Using CP2K at the PBE+D3 level, the effective hole mass, band gap and effective electron mass were worked out for 10 crystals that contain chlorine, as the table shows.

```json
[
  {"crystal": "SnPbCl6", "structure": "R3", "hole mass (mₑ)": 2.3, "band gap (eV)": 2.3, "electron mass (mₑ)": 1.5},
  {"crystal": "Cd3Bi2S2Cl8", "structure": "C2/m", "hole mass (mₑ)": 1.8, "band gap (eV)": 2.6, "electron mass (mₑ)": 0.8},
  {"crystal": "Zn3Bi2S2Cl8", "structure": "C2/m", "hole mass (mₑ)": 1.6, "band gap (eV)": 2.5, "electron mass (mₑ)": 0.7},
  {"crystal": "MgCl2", "structure": "rutile", "hole mass (mₑ)": 1.5, "band gap (eV)": 4.2, "electron mass (mₑ)": 0.4},
  {"crystal": "BiCl3", "structure": "P-31m", "hole mass (mₑ)": 1.3, "band gap (eV)": 2.9, "electron mass (mₑ)": 0.8},
  {"crystal": "BiSCl", "structure": "Pnma", "hole mass (mₑ)": 0.7, "band gap (eV)": 1.7, "electron mass (mₑ)": 0.5},
  {"crystal": "Cs2Pb2IBr2Cl3", "structure": "Fmmm", "hole mass (mₑ)": 0.2, "band gap (eV)": 1.6, "electron mass (mₑ)": 0.2},
  {"crystal": "Cs2GeSnCl6", "structure": "P4/mmm", "hole mass (mₑ)": 0.1, "band gap (eV)": 0.7, "electron mass (mₑ)": 0.2},
  {"crystal": "Cs2GeSnBrCl5", "structure": "Pmmm", "hole mass (mₑ)": 0.1, "band gap (eV)": 0.6, "electron mass (mₑ)": 0.2},
  {"crystal": "Cs2GeSnBr4Cl2", "structure": "Pmmm", "hole mass (mₑ)": 0.1, "band gap (eV)": 0.4, "electron mass (mₑ)": 0.2}
]
```

The effective hole mass and the band gap tended to go up together in this table. A counterexample came from SnPbCl6 and MgCl2: with 2.3 mₑ the effective hole mass of SnPbCl6 was larger than the 1.5 mₑ of MgCl2, but its band gap of 2.3 eV was smaller than 4.2 eV. For the 3 crystals that contain germanium, the average band gap was 0.6 eV. The remaining crystals averaged 2.5 eV.